**Films with (111) faces: mean nearest-neighbour distance and surface energy**

This entry collects the mean nearest-neighbour distance and surface energy of 14 films with (111) faces. All values come from PET-OMat-S calculations run in UPET 0.3.1.

| crystal | crystal structure | film | mean nearest-neighbour distance (Å) | surface energy (J/m²) |
|---|---|---|---|---|
| Fe3Ni(111) | Cu3Au type | 8.0 Å | 2.447 | 2.24 |
| Ni3Si(111) | Cu3Au type | 10.0 Å | 2.454 | 1.87 |
| Al3Co(111) | Cu3Au type | 13.0 Å | 2.578 | 0.86 |
| Mo(111) | bcc | 6.4 Å | 2.597 | 3.04 |
| CoPt3(111) | Cu3Au type | 4.4 Å | 2.617 | 1.57 |
| MnPt3(111) | Cu3Au type | 4.5 Å | 2.704 | 1.57 |
| Nb(111) | bcc | 6.6 Å | 2.718 | 2.30 |
| LiPd3(111) | Cu3Au type | 6.7 Å | 2.721 | 1.14 |
| NiAg3(111) | Cu3Au type | 6.9 Å | 2.755 | 0.92 |
| PdPt3(111) | Cu3Au type | 4.6 Å | 2.760 | 1.53 |
| Ag3Pt(111) | Cu3Au type | 4.6 Å | 2.803 | 0.94 |
| Mg2Sn(111) | antifluorite | 3.9 Å | 2.880 | 0.47 |
| Sn(111) | fcc | 5.6 Å | 3.215 | 0.24 |
| La3In(111) | Cu3Au type | 8.8 Å | 3.484 | 0.61 |

Sorting the table by mean nearest-neighbour distance shows the surface energy changing in the opposite direction in most cases, if not in all. Not every pair follows it, however. For Nb(111) the mean nearest-neighbour distance is 2.718 Å and for Al3Co(111) it is 2.578 Å, so Nb(111) has the larger mean nearest-neighbour distance, but its surface energy of 2.30 J/m² is higher than the 0.86 J/m² found for Al3Co(111). The same pattern is broken again by Mo(111) and Fe3Ni(111). Here Mo(111) shows the larger mean nearest-neighbour distance (2.597 Å, while Fe3Ni(111) has 2.447 Å), and still the surface energy of Mo(111), 3.04 J/m², is higher than the 2.24 J/m² of Fe3Ni(111).